Crystals with the wurtzite structure: band gaps

For 6 crystals with the wurtzite structure, band gaps were computed with GPAW at the SCAN level and are collected below. Before the present calculations, each structure was relaxed with r2SCAN. Unlike the other columns, the mean atomic mass comes from the formula alone.

| crystal | band gap (eV) | mean atomic mass (u) |
|---|---|---|
| NbN | 0.00 | 53.46 |
| PtGe | 0.00 | 133.86 |
| CdSe | 0.98 | 95.69 |
| SnC | 1.07 | 65.36 |
| GaP | 1.75 | 50.35 |
| ZnS | 2.71 | 48.72 |

A higher mean atomic mass mostly goes with a smaller band gap, though not in every case. An exception is CdSe, whose mean atomic mass of 95.69 u exceeds that of NbN (53.46 u), yet whose band gap (0.98 eV) is larger than that of NbN (0.00 eV).